# Density of states near the Fermi level, surface energy and mean nearest-neighbour distance for a set of films that contain hafnium

Listed here are density of states near the Fermi level, surface energy and mean nearest-neighbour distance for 11 films that contain hafnium. They were obtained from calculations with the unnamed plane-wave code at the PBEsol level.

| crystal | crystal structure | film | DOS within 0.2 eV of the Fermi level (states/eV per atom) | surface energy (J/m²) | mean nearest-neighbour distance (Å) |
|---|---|---|---|---|---|
| BaHfAs2(11-20) | R-3m | 10.0 Å | 0.31 | 0.91 | 2.78 |
| HfSn2(0001) | P6_222 | 5.1 Å | 0.84 | 1.24 | 2.87 |
| HfP(11-20) | P6_3/mmc | 3.6 Å | 0.43 | 1.56 | 2.50 |
| Zr2HfN3(010) | Immm | 6.8 Å | 0.32 | 1.64 | 2.20 |
| HfTi3(100) | Imm2 | 4.5 Å | 1.75 | 2.00 | 2.73 |
| Hf2SiC(100) | Pmn2_1 | 8.0 Å | 0.53 | 2.30 | 2.26 |
| Zr3HfN4(100) | Imm2 | 6.3 Å | 0.63 | 2.75 | 2.13 |
| HfTi2NbN4(010) | C2/m | 7.6 Å | 0.58 | 2.94 | 2.04 |
| HfB2(11-20) | P6/mmm | 6.3 Å | 0.36 | 3.95 | 1.99 |
| HfTa4C5(100) | C2/m | 4.6 Å | 0.57 | 4.16 | 2.04 |
| ZrHf4C5(100) | C2/m | 9.4 Å | 0.51 | 4.24 | 2.19 |

The largest mean nearest-neighbour distance in the table belongs to HfSn2(0001) (2.87 Å), the smallest to HfB2(11-20) (1.99 Å). The mean nearest-neighbour distance and the surface energy broadly move in opposite directions: a larger mean nearest-neighbour distance usually comes with a lower surface energy.

The tendency does not hold for ZrHf4C5(100) compared with HfTi2NbN4(010). With a larger mean nearest-neighbour distance (2.19 Å, against 2.04 Å for HfTi2NbN4(010)), ZrHf4C5(100) has a higher surface energy, 4.24 J/m² against 2.94 J/m². With almost equal mean nearest-neighbour distances, 2.20 Å for Zr2HfN3(010) and 2.19 Å for ZrHf4C5(100), the two crystals differ clearly in surface energy, at 1.64 J/m² and 4.24 J/m².